# Band gaps for a set of crystals that contain indium

This table gives the band gaps of 10 crystals that contain indium, as obtained from r2SCAN calculations carried out in VASP 6.6.1. The crystal structures used here had been relaxed beforehand with PBEsol. The mean atomic mass in the table is not a result of the calculations. It follows directly from the chemical formula.

<table>
<tr><th>crystal</th><th>structure</th><th>mean atomic mass (u)</th><th>band gap (eV)</th></tr>
<tr><td>InBi</td><td>P4/nmm</td><td>162</td><td>0.0</td></tr>
<tr><td>InAg2Au2</td><td>P3m1</td><td>145</td><td>0.0</td></tr>
<tr><td>InBiS2</td><td>P-6m2</td><td>97</td><td>0.0</td></tr>
<tr><td>InBSBr4</td><td>F-43m</td><td>68</td><td>0.0</td></tr>
<tr><td>ScIn2BiO6</td><td>P-3m1</td><td>58</td><td>1.6</td></tr>
<tr><td>Ga2InP3</td><td>P3m1</td><td>58</td><td>1.5</td></tr>
<tr><td>GaInN2</td><td>R-3m</td><td>53</td><td>1.1</td></tr>
<tr><td>Y2Sc2InN5</td><td>I4mm</td><td>45</td><td>0.7</td></tr>
<tr><td>In3Si6N11</td><td>P4bm</td><td>33</td><td>0.3</td></tr>
<tr><td>Al5InN6</td><td>P3m1</td><td>28</td><td>1.9</td></tr>
</table>

In most cases, a higher mean atomic mass goes together with a smaller band gap. A comparison of ScIn2BiO6 with In3Si6N11 runs against this tendency: ScIn2BiO6 has a higher mean atomic mass (58 u against 33 u), and yet its band gap, 1.6 eV, is larger than the 0.3 eV of In3Si6N11.